## Crystals of space group P31m: refractive index, birefringence, minimum optical phonon frequency and lattice parameter c

The table lists refractive index, birefringence, minimum optical phonon frequency and lattice parameter c for 6 crystals of space group P31m. All values were calculated with r2SCAN in the unnamed code.

```json
[
  {"crystal": "Cs4Au6S5", "long-wavelength refractive index": 2.034, "birefringence, extraordinary less ordinary index": -0.2506, "min. optical phonon at Γ (cm⁻¹)": 24.59, "c (Å)": 5.365},
  {"crystal": "Al5GaN6", "long-wavelength refractive index": 2.093, "birefringence, extraordinary less ordinary index": 0.0429, "min. optical phonon at Γ (cm⁻¹)": 212.78, "c (Å)": 5.019},
  {"crystal": "Al5InN6", "long-wavelength refractive index": 2.148, "birefringence, extraordinary less ordinary index": 0.0471, "min. optical phonon at Γ (cm⁻¹)": 177.42, "c (Å)": 5.103},
  {"crystal": "AlGa5N6", "long-wavelength refractive index": 2.275, "birefringence, extraordinary less ordinary index": 0.0329, "min. optical phonon at Γ (cm⁻¹)": 151.29, "c (Å)": 5.154},
  {"crystal": "Mg5CdTe6", "long-wavelength refractive index": 2.296, "birefringence, extraordinary less ordinary index": 0.0187, "min. optical phonon at Γ (cm⁻¹)": 38.38, "c (Å)": 7.484},
  {"crystal": "Be5CdTe6", "long-wavelength refractive index": 2.647, "birefringence, extraordinary less ordinary index": 0.0213, "min. optical phonon at Γ (cm⁻¹)": 56.71, "c (Å)": 6.742}
]
```

Sorting by minimum optical phonon frequency gives a rough picture of the birefringence. Crystals with a higher minimum optical phonon frequency mostly also have a higher birefringence. The tendency does not hold for every pair. For Al5GaN6, the minimum optical phonon frequency is higher than for Al5InN6 (212.78 cm⁻¹ and 177.42 cm⁻¹), but the birefringence is lower (0.0429 and 0.0471). The 3 crystals that contain aluminium have a mean minimum optical phonon frequency of 180.50 cm⁻¹. The other crystals have a mean minimum optical phonon frequency of 39.89 cm⁻¹.